**Computed volume per atom, lattice parameter c and formation energy for crystals of space group P2/m that contain tellurium**

Calculations with PBEsol in the unnamed plane-wave code have now been completed for 17 crystals of space group P2/m that contain tellurium, and the table presents the resulting volume per atom, lattice parameter c and formation energy. The mean atomic mass is included for reference. It is obtained from the formula and does not depend on the calculations.

```json
[
  {"crystal": "CrMoTe2C2", "volume per atom (Å³)": 16.170, "c (Å)": 6.09, "formation energy (eV/atom)": 0.7241, "mean atomic mass (u)": 71.19},
  {"crystal": "Ge4Te2SeS", "volume per atom (Å³)": 22.882, "c (Å)": 6.97, "formation energy (eV/atom)": -0.1543, "mean atomic mass (u)": 82.09},
  {"crystal": "BeSnPb2Te4", "volume per atom (Å³)": 28.949, "c (Å)": 7.62, "formation energy (eV/atom)": -0.1552, "mean atomic mass (u)": 131.57},
  {"crystal": "HgSnPb2Te4", "volume per atom (Å³)": 31.125, "c (Å)": 7.74, "formation energy (eV/atom)": -0.2499, "mean atomic mass (u)": 155.51},
  {"crystal": "ZnSnPb2Te4", "volume per atom (Å³)": 29.963, "c (Å)": 7.67, "formation energy (eV/atom)": -0.2633, "mean atomic mass (u)": 138.61},
  {"crystal": "Zn4Te2SeS", "volume per atom (Å³)": 19.785, "c (Å)": 6.76, "formation energy (eV/atom)": -0.2863, "mean atomic mass (u)": 78.47},
  {"crystal": "TiZnTe4", "volume per atom (Å³)": 27.126, "c (Å)": 7.40, "formation energy (eV/atom)": -0.3313, "mean atomic mass (u)": 103.94},
  {"crystal": "Cd4Te2SeS", "volume per atom (Å³)": 23.935, "c (Å)": 7.14, "formation energy (eV/atom)": -0.3564, "mean atomic mass (u)": 101.98},
  {"crystal": "TiFeTe4", "volume per atom (Å³)": 23.840, "c (Å)": 6.28, "formation energy (eV/atom)": -0.3580, "mean atomic mass (u)": 102.35},
  {"crystal": "Sn4Te2SeS", "volume per atom (Å³)": 27.864, "c (Å)": 7.44, "formation energy (eV/atom)": -0.3618, "mean atomic mass (u)": 105.13},
  {"crystal": "TiNiTe4", "volume per atom (Å³)": 24.156, "c (Å)": 6.61, "formation energy (eV/atom)": -0.3805, "mean atomic mass (u)": 102.83},
  {"crystal": "TiCoTe4", "volume per atom (Å³)": 23.993, "c (Å)": 6.28, "formation energy (eV/atom)": -0.3852, "mean atomic mass (u)": 102.87},
  {"crystal": "MgSnPb2Te4", "volume per atom (Å³)": 30.960, "c (Å)": 7.72, "formation energy (eV/atom)": -0.4536, "mean atomic mass (u)": 133.48},
  {"crystal": "ZrWTe2Se2", "volume per atom (Å³)": 23.810, "c (Å)": 6.61, "formation energy (eV/atom)": -0.5582, "mean atomic mass (u)": 114.70},
  {"crystal": "ZrTaTe2Se2", "volume per atom (Å³)": 25.023, "c (Å)": 6.57, "formation energy (eV/atom)": -0.8160, "mean atomic mass (u)": 114.22},
  {"crystal": "Li2YSbTe4", "volume per atom (Å³)": 27.490, "c (Å)": 7.46, "formation energy (eV/atom)": -0.8718, "mean atomic mass (u)": 91.87},
  {"crystal": "Li2YSbTe2Se2", "volume per atom (Å³)": 25.189, "c (Å)": 7.23, "formation energy (eV/atom)": -0.9804, "mean atomic mass (u)": 79.71}
]
```

The values of lattice parameter c are bounded by those of HgSnPb2Te4 and CrMoTe2C2, at 7.74 Å and 6.09 Å respectively. Crystals with a larger lattice parameter c tend to have a larger volume per atom as well, although the relation is not strict. Zn4Te2SeS and TiCoTe4 form an exception: the larger lattice parameter c belongs to Zn4Te2SeS (6.76 Å, compared with 6.28 Å), whereas its volume per atom (19.785 Å³) is smaller than that of TiCoTe4 (23.993 Å³). Averaged over the 5 crystals that contain tin, the lattice parameter c is 7.64 Å. For the remaining crystals the mean is 6.78 Å.